Values of formation energy, density, effective hole mass and mean nearest-neighbour distance for crystals that contain selenium

The table lists formation energy, density, effective hole mass and mean nearest-neighbour distance for 15 crystals that contain selenium. All values were calculated with rev-vdW-DF2 in VASP 6.6.1.

```
crystal       structure  formation energy (eV/atom)  density (g/cm³)  hole mass (mₑ)  mean nearest-neighbour distance (Å)
WMo3Te3Se3S2         Pm                       -0.55             7.38            1.33                                2.544
W3Se5S               Cm                       -0.62             8.92            0.87                                2.488
ZrSnSeS3           P3m1                       -1.03             4.57            0.31                                2.602
WMoSe3S              Pm                       -0.71             7.63            0.93                                2.477
WMo3Te4Se4           Pm                       -0.41             7.81            1.58                                2.605
Ge7SnSe8             Cm                       -0.27             5.44            0.37                                2.600
In4Sb4Se3S           Cm                       -0.30             5.16            0.55                                2.694
Mo4Te2Se3S3          Pm                       -0.69             6.46            1.18                                2.495
ZrHf4Se10          C2/m                       -1.35             7.09            0.28                                2.674
WMo3Te6Se2        P-6m2                       -0.29             8.01            1.47                                2.674
WMo2Se6              Cm                       -0.64             7.63            0.94                                2.540
In4TeSeS2            Cm                       -0.47             5.04            0.16                                2.607
Ga6Se5S              Cm                       -0.59             4.79            0.22                                2.443
Hf2Se3S              Cm                       -1.44             7.17            0.26                                2.607
Zn4Te3Se           P4mm                       -0.34             5.74            0.26                                2.658
```

Crystals with a larger effective hole mass mostly have a higher density as well. The rule has exceptions. Compare In4Sb4Se3S with Hf2Se3S. The effective hole mass of In4Sb4Se3S is larger: 0.55 mₑ against 0.26 mₑ. The density of In4Sb4Se3S is lower: 5.16 g/cm³ against 7.17 g/cm³.